The table below lists the elastic constant C33, mean nearest-neighbour distance and Poisson's ratio of 6 crystals that contain selenium, all calculated with rev-vdW-DF2 in VASP 6.6.1.

```json
[
  {"crystal": "In2TeSe", "structure": "P3m1", "C33 (GPa)": 30, "mean nearest-neighbour distance (Å)": 2.770, "Poisson's ratio": 0.2678},
  {"crystal": "SnSe2", "structure": "R-3m", "C33 (GPa)": 23, "mean nearest-neighbour distance (Å)": 2.745, "Poisson's ratio": 0.2689},
  {"crystal": "CdSe", "structure": "P6_3/mmc", "C33 (GPa)": 68, "mean nearest-neighbour distance (Å)": 2.668, "Poisson's ratio": 0.3855},
  {"crystal": "Al2TeSe", "structure": "R3m", "C33 (GPa)": 31, "mean nearest-neighbour distance (Å)": 2.566, "Poisson's ratio": 0.2500},
  {"crystal": "Ga2TeSe", "structure": "P3m1", "C33 (GPa)": 30, "mean nearest-neighbour distance (Å)": 2.523, "Poisson's ratio": 0.2455},
  {"crystal": "TiSeS", "structure": "P-3m1", "C33 (GPa)": 45, "mean nearest-neighbour distance (Å)": 2.488, "Poisson's ratio": 0.2063}
]
```

As a rule, though not a strict one, the mean nearest-neighbour distance increases along with the Poisson's ratio. One departure concerns CdSe and In2TeSe. With 0.3855, CdSe has a higher Poisson's ratio than In2TeSe with 0.2678, but its mean nearest-neighbour distance is smaller: 2.668 Å compared with 2.770 Å. Of all the entries, In2TeSe reaches the largest mean nearest-neighbour distance (2.770 Å), while TiSeS has the smallest mean nearest-neighbour distance (2.488 Å).